## Mean nearest-neighbour distance and degree of spin polarisation near the Fermi level across crystals of space group P4/mmm

Using GPAW with PBE, we obtained the mean nearest-neighbour distance and degree of spin polarisation near the Fermi level of 10 crystals of space group P4/mmm, listed in the table below. Mean atomic masses are taken from the formulas and do not depend on the calculations.

```
crystal,mean atomic mass (u),mean nearest-neighbour distance (Å),degree of spin polarisation (%)
K2FeAgH6,24.80,1.94,80.0
NiPd,82.56,2.63,77.1
MnFeCo2,57.16,2.47,66.1
SrFeS2N,44.32,2.30,58.5
Mn2FePt,90.20,2.54,53.8
TiAgPt2,136.47,2.80,52.2
Zn2Fe3Ni5,59.18,2.52,36.9
MnFePt2,125.24,2.70,34.5
SrZrTi2O6,37.06,2.08,11.1
RbLaRu2O6,52.25,2.13,9.8
```

Of all entries, K2FeAgH6 has the highest degree of spin polarisation near the Fermi level, 80.0 %, and RbLaRu2O6 the lowest, 9.8 %. Sorting the crystals by degree of spin polarisation near the Fermi level gives no recognizable pattern in the mean atomic mass.